Comparison of crystals of three elements by volume per atom, minimum optical phonon frequency, Debye temperature and Poisson's ratio

All values below come from MACE-MPA-0 calculations in MACE and give the volume per atom, minimum optical phonon frequency, Debye temperature and Poisson's ratio of 11 crystals of three elements.

| crystal | volume per atom (Å³) | min. optical phonon at Γ (cm⁻¹) | elastic Debye temperature (K) | Poisson's ratio |
|---|---|---|---|---|
| ZnSiN2 (P3m1) | 10.86 | 162.00 | 648 | 0.28 |
| Co21Ni2B6 (Fm-3m) | 9.79 | 87.31 | 532 | 0.31 |
| Hf3VN4 (Pm-3m) | 11.14 | 95.17 | 494 | 0.29 |
| MgCo5O6 (Cm) | 12.36 | 90.55 | 487 | 0.35 |
| Al6Ni5Cu (Cmmm) | 12.14 | 83.54 | 479 | 0.33 |
| Ca5CdO6 (Cm) | 16.62 | 91.68 | 384 | 0.34 |
| Ga5As4P (I-4m2) | 23.06 | 61.06 | 318 | 0.27 |
| SnPb3O6 (R-3) | 15.07 | 58.02 | 309 | 0.28 |
| HfIrAs (half-Heusler) | 19.18 | 153.70 | 264 | 0.36 |
| AlCd2Ni (Pm) | 18.13 | 53.49 | 219 | 0.33 |
| AlInSe3 (R-3c) | 23.48 | −75.03 | 176 | 0.39 |

Across the table, Debye temperatures and volumes per atom mostly move in opposite directions. Exceptions exist, among them Ga5As4P and AlCd2Ni. The Debye temperature of Ga5As4P is higher (318 K versus 219 K), while its volume per atom is larger (23.06 Å³ versus 18.13 Å³).

The table lists imaginary frequencies as negative numbers. Where one appears, the structure is not stable in this form.